## Calculated effective hole mass, effective electron mass and density of crystals that contain phosphorus

We calculate the effective hole mass, effective electron mass and density of 6 crystals that contain phosphorus with PBE+D3(BJ), using GPAW, and collect the values in the table below.

```json
[
  {"crystal": "B4PN3", "structure": "P-6m2", "hole mass (mₑ)": 0.07, "electron mass (mₑ)": 0.07, "density (g/cm³)": 2.3},
  {"crystal": "Ga3As2P", "structure": "Cm", "hole mass (mₑ)": 0.14, "electron mass (mₑ)": 0.05, "density (g/cm³)": 4.8},
  {"crystal": "Al3Ga3Sb3AsP2", "structure": "P31m", "hole mass (mₑ)": 0.16, "electron mass (mₑ)": 0.18, "density (g/cm³)": 4.4},
  {"crystal": "Al2AsP", "structure": "P-4m2", "hole mass (mₑ)": 0.29, "electron mass (mₑ)": 0.29, "density (g/cm³)": 3.1},
  {"crystal": "B2PN", "structure": "Pmm2", "hole mass (mₑ)": 0.51, "electron mass (mₑ)": 0.59, "density (g/cm³)": 2.3},
  {"crystal": "PCl5", "structure": "P2_1/c", "hole mass (mₑ)": 3.49, "electron mass (mₑ)": 1.43, "density (g/cm³)": 2.1}
]
```

On the whole, the density falls as the effective electron mass rises, with some exceptions. Compared with B4PN3, Al2AsP has a larger effective electron mass, 0.29 mₑ against 0.07 mₑ, but a density that is higher, 3.1 g/cm³ against 2.3 g/cm³. For the crystals that contain arsenic, 3 in number, the mean density is 4.1 g/cm³, while the remaining crystals average 2.2 g/cm³. The density is highest for Ga3As2P, at 4.8 g/cm³, and lowest for PCl5, at 2.1 g/cm³.